**Calculated values of bulk modulus, elastic constant C33 and shear modulus for crystals that contain barium**

In the table that follows, 12 crystals that contain barium are listed together with their bulk modulus, elastic constant C33 and shear modulus. These values were not measured but calculated, with SevenNet-l3i5 in SevenNet 0.13.0.

| crystal | structure | bulk modulus (GPa) | C33 (GPa) | shear modulus (GPa) |
|---|---|---|---|---|
| Ba2TiMnO6 | P4/mmm | 146.65 | 215 | 93.32 |
| Ba2ZrHfO6 | P4/mmm | 152.93 | 298 | 93.10 |
| Ba2NbFeO6 | P4/mmm | 140.03 | 193 | 82.04 |
| Ba2HfNbO6 | P4/mmm | 160.34 | 286 | 81.29 |
| BaCaSn2O6 | P4/mmm | 143.25 | 273 | 81.02 |
| BaSrTa2O6 | P4/mmm | 182.01 | 346 | 68.97 |
| Ba6Na2BiSbO12 | R-3 | 77.46 | 138 | 38.44 |
| BaTiO3 | R3m | 94.49 | 192 | 36.77 |
| BaMnCu2 | P4/mmm | 44.50 | 126 | 28.00 |
| BaSc2Si2O8 | P-3 | 64.51 | 93 | 23.17 |
| Ba2MnHgO4 | P4/mmm | 30.75 | 26 | 21.60 |
| BaCd2BiSb | P3m1 | 28.24 | 41 | 7.16 |

Among the crystals of the table, Ba2TiMnO6 had the highest shear modulus, at 93.32 GPa, and BaCd2BiSb the lowest, at 7.16 GPa. Where the shear modulus was higher, the bulk modulus was mostly higher too. This did not hold for Ba2TiMnO6 and BaSrTa2O6. The shear modulus of Ba2TiMnO6 was higher (93.32 GPa against 68.97 GPa), while its bulk modulus was lower (146.65 GPa against 182.01 GPa).